Overview of minimum direct gaps in crystals of three elements

The minimum direct gaps shown here for 10 crystals of three elements come from revPBE calculations run in Elk 10.4.9. Before these calculations, all structures were relaxed with PBE. No calculation is involved in the mean atomic mass, which is taken from the formula.

\begin{tabular}{lrrr}
\hline
crystal & structure & mean atomic mass (u) & minimum direct gap (eV) \\
\hline
PbTiO3 & cubic perovskite & 60.61 & 1.67 \\
NaYS2 & R-3m & 44.00 & 3.17 \\
ZrTiO4 & P-4m2 & 33.85 & 2.45 \\
InBN2 & P-4m2 & 38.41 & 0.71 \\
PbZrO3 & cubic perovskite & 69.28 & 2.51 \\
SnPbO3 & cubic perovskite & 74.78 & 2.06 \\
KYS2 & R-3m & 48.03 & 3.12 \\
LiYS2 & R-3m & 39.99 & 3.01 \\
GeSnO4 & Cmmm & 42.56 & 0.69 \\
LaAlO3 & cubic perovskite & 42.78 & 3.69 \\
\hline
\end{tabular}

With 3.69 eV, LaAlO3 has the largest minimum direct gap listed, while GeSnO4 has the smallest at 0.69 eV. No clear relation between mean atomic mass and minimum direct gap can be seen in this table.